The distance to the site's neighbours and change in volume per atom of point defects in crystals that contain scandium

Below you will find 8 point defects in crystals that contain scandium, each with its distance to the site's neighbours and change in volume per atom. These numbers were calculated, not measured: the method is PBEsol, and the program is the unnamed code.

\begin{tabular}{lrrrr}
\hline
crystal & crystal structure & defect & mean distance to neighbours (Å) & change in volume (\%) \\
\hline
Sc & fcc & Hf-doped, cell of 27 atoms & 3.1644 & -0.55 \\
ScOs2 & P6\_3/mmc & Hf-doped, cell of 36 atoms & 3.0604 & 0.02 \\
ScAl & R-3m & Zn-doped, +4.5\% biaxial strain in the (111) plane, cell of 32 atoms & 2.9461 & -0.15 \\
ScNiSb & half-Heusler & Pt-doped, cell of 48 atoms & 2.6893 & 1.03 \\
ScS & rock salt & Se-doped, cell of 32 atoms & 2.6874 & 1.00 \\
Sc3Ga2InN6 & Cm & Pb-doped, cell of 48 atoms & 2.3736 & 1.29 \\
Y2Sc2In3N7 & Imm2 & 14.3\% C & 2.3541 & 1.48 \\
Sc3InN4 & P4/mmm & C-doped, cell of 32 atoms & 2.2735 & 0.64 \\
\hline
\end{tabular}

Of all the crystals in the table, Y2Sc2In3N7 with 14.3% C has the largest change in volume per atom, 1.48 %, and Hf-doped Sc has the smallest, -0.55 %. The change in volume per atom and the distance to the site's neighbours tend to move in opposite directions: where the change in volume per atom is larger, the distance to the site's neighbours is mostly smaller.

Here is one case that does not fit: the change in volume per atom is 1.03 % for Pt-doped ScNiSb and 0.64 % for C-doped Sc3InN4, while the distance to the site's neighbours is 2.6893 Å for Pt-doped ScNiSb and 2.2735 Å for C-doped Sc3InN4, so Pt-doped ScNiSb has the larger distance to the site's neighbours of the two. If you take only the 3 crystals that contain indium, their change in volume per atom averages 1.14 %, compared with 0.27 % for the rest.